The following table gives maximum atomic spin moment and gap between filled and empty levels for each of 12 point defects in crystals that contain scandium, as calculated at the r2SCAN level in VASP.

| crystal | crystal structure | defect | max. spin moment of an atom (μB) | gap between filled and empty levels (eV) |
|---|---|---|---|---|
| LuScB2O6 | R-3 | Lu vacancy, cell of 39 atoms | 0.3 | 0.000 |
| Sc2AlGaO6 | Cm | N-doped, cell of 40 atoms | 0.5 | 1.233 |
| YScInN3 | Cm | C-doped, cell of 24 atoms | 0.3 | 0.000 |
| ScF3 | ReO3 type | H interstitial, cell of 33 atoms | 0.4 | 4.857 |
| ScAl2GaO6 | Imm2 | N-doped, cell of 40 atoms | 0.6 | 2.269 |
| Sc2Si2O7 | Fd-3m | Cd-doped, cell of 44 atoms | 0.1 | 0.000 |
| ScAlO3 | R3c | 12.5% Pb | 0.3 | 0.501 |
| ScAl2InS6 | R3 | Hg-doped, cell of 40 atoms | 0.1 | 0.000 |
| YScSiO5 | C2 | Cl-doped, cell of 32 atoms | 0.4 | 0.623 |
| Sc2CdO4 | spinel | Sc vacancy, cell of 27 atoms | 0.5 | 0.000 |
| ScNbO4 | P2/c | Ge-doped, cell of 48 atoms | 0.3 | 0.071 |
| YScTa2O8 | P2 | Ta vacancy (site 2 of 2), cell of 23 atoms | 1.2 | 0.968 |

When the crystals are compared pairwise, the one with the larger maximum atomic spin moment mostly has the larger gap between filled and empty levels too. Not every pair follows the rule. For the Sc vacancy in Sc2CdO4 the maximum atomic spin moment is 0.5 μB and for ScAlO3 with 12.5% Pb it is 0.3 μB, yet the gap between filled and empty levels of the Sc vacancy in Sc2CdO4 (0.000 eV) is smaller than that of ScAlO3 with 12.5% Pb (0.501 eV).